## Crystals of two elements compared by minimum direct gaps

Using PBE+D4 in CP2K 2026.2, we obtained the minimum direct gaps of 19 crystals of two elements. The table shows them. Before these calculations, all structures had been relaxed with PBEsol. The mean atomic mass is not a calculated result. It follows from the formula.

```
crystal,structure,minimum direct gap (eV),mean atomic mass (u)
Cu2O,Pn-3m,0.53,48
ZnSe2,Pa-3,0.85,74
ZnSe,R3m,1.33,72
ZnTe,P6_3mc,1.36,96
ZnS,NiAs type,1.81,49
GaP,zinc blende,1.84,50
ZnS,P6_3mc,2.22,49
Na2S,Pnma,2.24,26
Ga2O3,C2/m,2.26,37
LiO,P6_3/mmc,2.26,11
Li2O,Pn-3m,3.23,10
SrO,rock salt,3.35,52
Si3N4,Fd-3m,3.41,20
LiC,I4_1/acd,3.56,9
MgH2,rutile,4.66,9
SiO2,rutile,5.05,20
NaCl,rock salt,5.13,29
AlN,rock salt,5.64,20
SiO2,C222_1,6.33,20
```

In most cases, a larger minimum direct gap goes with a lower mean atomic mass. An exception is NaCl. Its minimum direct gap of 5.13 eV is larger than the 2.26 eV of LiO. Its mean atomic mass of 29 u is higher than the 11 u of LiO. SiO2 (C222_1) and LiC form another counterexample. The minimum direct gap of SiO2 (C222_1) is larger (6.33 eV against 3.56 eV), while its mean atomic mass is higher (20 u against 9 u). The largest minimum direct gap in the table belongs to SiO2 (C222_1) (6.33 eV). The smallest minimum direct gap belongs to Cu2O (0.53 eV). For the 3 crystals that contain silicon, the minimum direct gap averages 4.93 eV. The remaining crystals average 2.64 eV. Compare ZnS (P6_3mc) and LiO. Their minimum direct gaps, 2.22 eV and 2.26 eV, are almost equal. Their mean atomic masses, 49 u and 11 u, are clearly different.